## Formation energy, volume per atom and band gap: values for crystals of three elements

The following entries cover 8 crystals of three elements. Their formation energy, volume per atom and band gap are calculated values, obtained with r2SCAN+rVV10 in the unnamed plane-wave code.

```
crystal	structure	formation energy (eV/atom)	volume per atom (Å³)	band gap (eV)
NiIrSn4	P4/mmm	-0.25	20.48	0.0
Co2Pd3Si10	I4/mmm	-0.28	14.29	0.0
CuHgI4	P-4m2	-0.48	35.91	0.0
ThPd2H2	P6/mmm	-0.57	13.42	0.0
Cd4HgS5	Imm2	-0.72	25.14	1.1
SnPbBr4	P4/nmm	-1.00	30.29	1.4
K2PtCl4	P4/mmm	-1.61	27.95	2.1
HfCdO3	R-3	-2.80	13.00	3.6
```

No crystal in the table exceeds the volume per atom of CuHgI4, which is 35.91 Å³, and none falls below that of HfCdO3, which is 13.00 Å³. Within this set, knowing the volume per atom of a crystal says little about its formation energy.